For 17 crystals that contain magnesium, the band gaps were computed at the HSE06 level with VASP 6.6.1. The table gives the results. Structures used here come from earlier relaxations with r2SCAN. The mean atomic mass column is computed from the chemical formula alone.

```
crystal	structure	band gap (eV)	mean atomic mass (u)
MgSiO3	Cmcm	7.0	20.08
MgSc2GeO6	P2_1/c	6.3	28.28
LaMgScO4	Aem2	5.0	38.88
MgTiZnSnO6	R3	4.6	35.23
MgTe	wurtzite	3.2	75.95
MgZn3O4	Pmmm	3.1	35.56
MgZn2CdSeS3	Cm	2.9	55.33
Mg2Zn4Se3S3	P3m1	2.8	53.60
Mg2HfTiO6	Fm-3m	2.5	37.10
MgHfSe3	R-3	2.0	87.94
Mg2Ag4GeSnSe8	C2	1.4	81.45
MgTiSe3	R-3	1.1	61.82
MgZnSn2As4	Aem2	0.6	78.35
MgHg4Se5	I-4m2	0.4	122.15
Mg2AuN	R3m	0.0	64.90
MgHg2O3	P-3m1	0.0	78.91
MgHg3O4	Cmmm	0.0	86.26
```

In most pairs of crystals, the one with the higher mean atomic mass has the smaller band gap. An exception appears between MgHfSe3 (mean atomic mass 87.94 u, band gap 2.0 eV) and Mg2AuN (mean atomic mass 64.90 u, band gap 0.0 eV). The mean atomic mass is higher for MgHfSe3, but its band gap is larger. The mean band gap is 0.1 eV for the 3 crystals that contain mercury and 3.0 eV for the remaining ones.